### Mean nearest-neighbour distance, ionisation energy, surface energy and minimum direct gap for a set of films that contain phosphorus

For 6 films that contain phosphorus, we calculated the mean nearest-neighbour distance, ionisation energy, surface energy and minimum direct gap with RPBE as implemented in SIESTA 5.4.2.

<table>
<tr><th>crystal</th><th>crystal structure</th><th>film</th><th>mean nearest-neighbour distance (Å)</th><th>ionisation energy (eV)</th><th>surface energy (J/m²)</th><th>minimum direct gap (eV)</th></tr>
<tr><td>InBP2(11-20)</td><td>R3m</td><td>7.4 Å</td><td>2.1229</td><td>4.765</td><td>0.02</td><td>0.8</td></tr>
<tr><td>Al2PN(11-20)</td><td>R3m</td><td>3.4 Å</td><td>1.9532</td><td>5.684</td><td>0.40</td><td>2.8</td></tr>
<tr><td>In3AsP2(010)</td><td>Imm2</td><td>19.2 Å</td><td>2.6242</td><td>4.877</td><td>0.51</td><td>0.6</td></tr>
<tr><td>GaAlP2(11-20)</td><td>R3m</td><td>3.9 Å</td><td>2.3345</td><td>5.678</td><td>0.57</td><td>2.2</td></tr>
<tr><td>Ga3SbP2(010)</td><td>Imm2</td><td>18.2 Å</td><td>2.4665</td><td>4.394</td><td>0.65</td><td>0.6</td></tr>
<tr><td>ZnP2O6(001)</td><td>C2/c</td><td>4.7 Å</td><td>1.5865</td><td>8.046</td><td>0.71</td><td>3.0</td></tr>
</table>

The mean nearest-neighbour distance mostly decreases as the minimum direct gap increases, so a larger minimum direct gap usually means a smaller mean nearest-neighbour distance. GaAlP2(11-20) and InBP2(11-20) run against this tendency. GaAlP2(11-20) has the larger minimum direct gap of the two (2.2 eV against 0.8 eV), yet its mean nearest-neighbour distance is larger (2.3345 Å against 2.1229 Å).